Calculations with PBE in VASP supplied the surface energy, density of states near the Fermi level and work function of the 7 films that contain ruthenium shown in the table.

| crystal | crystal structure | film | surface energy (J/m²) | DOS within 0.2 eV of the Fermi level (states/eV per atom) | work function (eV) |
|---|---|---|---|---|---|
| IrRu(001) | Pmmn | 4.7 Å | 3.497 | 2.1 | 4.865 |
| TiTaRu2(110) | P4/mmm | 8.8 Å | 2.226 | 0.7 | 4.558 |
| AlRu(110) | CsCl type | 10.6 Å | 2.260 | 1.0 | 4.728 |
| Al4CuRu(11-20) | R-3m | 8.2 Å | 1.322 | 0.5 | 4.402 |
| Ti3Ta3Cu2Ru4(10-10) | P-3m1 | 3.8 Å | 2.287 | 1.0 | 3.927 |
| BaRu2As2(101) | I4/mmm | 7.9 Å | 1.207 | 0.9 | 4.120 |
| Al2CoRu(110) | Heusler | 4.2 Å | 2.338 | 1.6 | 4.758 |

On the whole, the surface energy increases with the density of states near the Fermi level, though the trend admits exceptions. One departure from the trend concerns BaRu2As2(101) and TiTaRu2(110). The density of states near the Fermi level is 0.9 states/eV per atom for BaRu2As2(101) and 0.7 states/eV per atom for TiTaRu2(110), while the surface energy is 1.207 J/m² and 2.226 J/m² respectively, so the surface energy of BaRu2As2(101) is lower.